## Notes on lattice parameter a, basal-plane phonon-limited resistivity at 300 K and electron mean free path at 300 K of crystals of space group I4/mcm

I used the unnamed code with r2SCAN to calculate the lattice parameter a, basal-plane phonon-limited resistivity at 300 K and electron mean free path at 300 K of the 12 crystals of space group I4/mcm in this table.

| crystal | a (Å) | basal-plane phonon-limited resistivity at 300 K (μΩ cm) | electron mean free path at 300 K (nm) |
|---|---|---|---|
| Zr2Ni | 6.47 | 74.5 | 2.2 |
| Al5Ru | 6.39 | 52.4 | 3.8 |
| VSb2 | 6.57 | 57.0 | 3.2 |
| Al2Cu | 6.02 | 5.6 | 16.0 |
| Al5Ni | 6.17 | 18.5 | 14.0 |
| Hf2Si | 6.55 | 34.6 | 10.3 |
| Al5Pt | 6.37 | 38.2 | 12.9 |
| Pd3Ge | 5.44 | 38.2 | 13.7 |
| Al5Rh | 6.39 | 41.5 | 6.7 |
| Ir3Ge | 5.28 | 97.0 | 3.1 |
| Al5Pd | 6.36 | 25.6 | 12.9 |
| Ta2Ni | 6.19 | 48.0 | 3.0 |

Of all entries, Al2Cu comes out with the longest electron mean free path at 300 K (16.0 nm). The shortest electron mean free path at 300 K is that of Zr2Ni, at 2.2 nm. As a rule in this table, a longer electron mean free path at 300 K goes together with a lower basal-plane phonon-limited resistivity at 300 K.

I note VSb2 against Ta2Ni as an exception: the electron mean free path at 300 K is 3.2 nm vs. 3.0 nm, so the electron mean free path at 300 K of VSb2 is longer, while its basal-plane phonon-limited resistivity at 300 K, 57.0 μΩ cm, is higher than the 48.0 μΩ cm I get for Ta2Ni. I split the table: the 6 crystals that contain aluminium average 11.1 nm in electron mean free path at 300 K, the remaining ones 5.9 nm.